Crystals that contain oxygen: minimum optical phonon frequency and density

Calculated with SevenNet-l3i5 in SevenNet, the minimum optical phonon frequency and density of 12 crystals that contain oxygen are collected in the table below.

```
crystal	structure	min. optical phonon at Γ (cm⁻¹)	density (g/cm³)
Al2CO	R3m	182.6	2.897
NaZnO4	P2/m	97.7	3.727
Sr2Si2GeO8	P4bm	-57.1	4.053
Ca2TiNbO6	P4/mmm	-92.9	4.185
NaTi2BiO6	P4/mmm	-179.3	5.931
ZnCdSn2O6	Cm	65.4	6.073
Ba2TiNbO6	Fm-3m	109.0	6.179
SnTeO4	Cmmm	-116.5	6.267
LaCrO3	Pnma	82.6	6.449
SrHfTi2O6	P4/mmm	-235.8	6.547
HfGa2Cu2SnO8	Imm2	56.3	6.868
Hf2CO	R-3m	107.4	12.785
```

At 182.6 cm⁻¹, the minimum optical phonon frequency of Al2CO is the highest in the set. That of SrHfTi2O6, -235.8 cm⁻¹, is the lowest. For these crystals, knowing the minimum optical phonon frequency says little about the density. Averaged over the 4 crystals that contain titanium, the minimum optical phonon frequency comes to -99.8 cm⁻¹. For the others the mean is 52.3 cm⁻¹.

In the table below, a negative frequency denotes an imaginary phonon frequency. Such a value means that the structure is not stable in this form. It remains open from calculations of this kind whether all these crystals can be made, since some exist only on paper.